For 7 crystals of space group P-3m1 that contain oxygen, the mean nearest-neighbour distance, formation energy and density were calculated with MACE-MPA-0+D3(BJ), using MACE 0.3.16. The results are given in the following table. The mean atomic mass given in the table was not a result of the calculations but followed directly from the chemical formula.

| crystal | mean atomic mass (u) | mean nearest-neighbour distance (Å) | formation energy (eV/atom) | density (g/cm³) |
|---|---|---|---|---|
| Sc2O3 | 27.58 | 2.10 | −3.68 | 4.2 |
| Ba3ZrTi2O9 | 49.53 | 2.17 | −3.36 | 6.1 |
| LaTiO3 | 46.95 | 2.15 | −3.12 | 6.0 |
| BaHfP2O8 | 42.15 | 1.70 | −3.09 | 4.6 |
| Sc2CdSnO6 | 41.70 | 2.05 | −2.48 | 5.2 |
| MgZnO2 | 30.42 | 2.12 | −2.23 | 5.2 |
| HfSb2H2O6 | 47.27 | 1.84 | −1.53 | 5.3 |

The highest density in the table was found for Ba3ZrTi2O9 (6.1 g/cm³), the lowest for Sc2O3 (4.2 g/cm³). Crystals with a higher density generally also had a higher mean atomic mass. A comparison of MgZnO2 and BaHfP2O8 gave a contrary result: MgZnO2 had a higher density (5.2 g/cm³, against 4.6 g/cm³ for BaHfP2O8), but its mean atomic mass was lower (30.42 u, against 42.15 u). The heavier atoms of BaHfP2O8 were outweighed by the space they occupied, 15.245 Å³ per atom against 9.664 Å³ for MgZnO2, and this made BaHfP2O8 the less dense crystal. These results did not settle which of the crystals could actually be made. Some of them were purely hypothetical.